### Calculated volumes per atom of crystals that contain selenium

For 9 crystals that contain selenium, the volumes per atom were calculated with SevenNet-l3i5+D3(BJ), using SevenNet. The results are given in the following table. The mean atomic mass required no calculation of the crystal and was obtained from the formula alone.

```
crystal	mean atomic mass (u)	volume per atom (Å³)
Bi2TeSe2 (R-3m)	140.7	30.203
Bi2TeSeS (R3m)	131.3	28.769
Bi2Sb2Te3Se3 (C2/m)	128.1	29.994
BiSb3Te4Se2 (Cm)	124.3	30.137
HgCdSe2 (P-4m2)	117.7	29.198
BiSb3Se6 (R3m)	104.8	26.445
Sr2SeS (P4/mmm)	71.6	28.511
Zn2SeS (R3m)	60.4	21.102
MgZnSeS (P3m1)	50.2	22.598
```

The volume per atom ranged from 21.102 Å³ for Zn2SeS to 30.203 Å³ for Bi2TeSe2. In most cases, a larger volume per atom was accompanied by a higher mean atomic mass. A comparison of BiSb3Te4Se2 and Bi2TeSeS gave a contrary result: BiSb3Te4Se2 had a larger volume per atom (30.137 Å³, against 28.769 Å³ for Bi2TeSeS), but its mean atomic mass was lower (124.3 u, against 131.3 u). Among the crystals in the table, 4 contain tellurium. Their mean volume per atom was 29.776 Å³, while that of the others was 25.571 Å³.